**Films with (10-10) faces: calculated mean nearest-neighbour distance and surface energy**

The mean nearest-neighbour distance and surface energy of 7 films with (10-10) faces are listed below. They were computed with LAMMPS, using rigid-ion Morse.

| crystal | crystal structure | film | mean nearest-neighbour distance (Å) | surface energy (J/m²) |
|---|---|---|---|---|
| AlCuO2(10-10) | P6_3/mmc | 4.9 Å | 1.8114 | 1.11 |
| ScAl3O6(10-10) | P-3m1 | 8.2 Å | 1.8363 | 1.92 |
| ZnO(10-10) | wurtzite | 8.5 Å | 1.9233 | 1.22 |
| MgZnO2(10-10) | R-3m | 3.5 Å | 1.9865 | 1.82 |
| Mg2ZnO3(10-10) | P-3m1 | 10.4 Å | 1.9963 | 2.78 |
| MgO(10-10) | P6_3/mmc | 15.2 Å | 2.0139 | 1.08 |
| BaZnO2(10-10) | P3_121 | 17.0 Å | 2.1190 | 1.13 |

For these crystals, the surface energy and the mean nearest-neighbour distance appear unrelated. The 3 crystals that contain magnesium have a mean surface energy of 1.89 J/m². For the others, the mean is 1.34 J/m². The surface energy of Mg2ZnO3(10-10) is 2.78 J/m², the highest in the table. The surface energy of MgO(10-10) is 1.08 J/m², the lowest.